**Crystals of space group Cc that contain sulfur: lattice parameter c and Young's modulus**

We calculated the lattice parameter c and Young's modulus of 12 crystals of space group Cc that contain sulfur with PBEsol in the unnamed code, and the results are listed below.

| crystal | c (Å) | Young's modulus (GPa) |
|---|---|---|
| GaCuSeS | 6.588 | 90.02 |
| GaCuTeS | 6.816 | 82.11 |
| InCuSeS | 6.910 | 66.20 |
| AlGaTeS2 | 7.056 | 48.01 |
| Al2TeSeS | 7.101 | 44.69 |
| CdAg2SnTe3S | 8.798 | 37.21 |
| Ag2HgSnTe3S | 8.806 | 36.93 |
| MgAg2SnTe3S | 8.782 | 35.11 |
| GaInTeS2 | 7.115 | 34.27 |
| In2TeS2 | 7.117 | 33.82 |
| NaH3SO5 | 7.959 | 32.60 |
| In2SeS2 | 7.410 | 31.77 |

If you sort the crystals by lattice parameter c, the Young's modulus generally falls as you go, if not at every single step. Not all crystals follow this pattern. The lattice parameter c is larger for CdAg2SnTe3S (8.798 Å) than for In2TeS2 (7.117 Å), whereas the Young's modulus of CdAg2SnTe3S (37.21 GPa) is higher than that of In2TeS2 (33.82 GPa).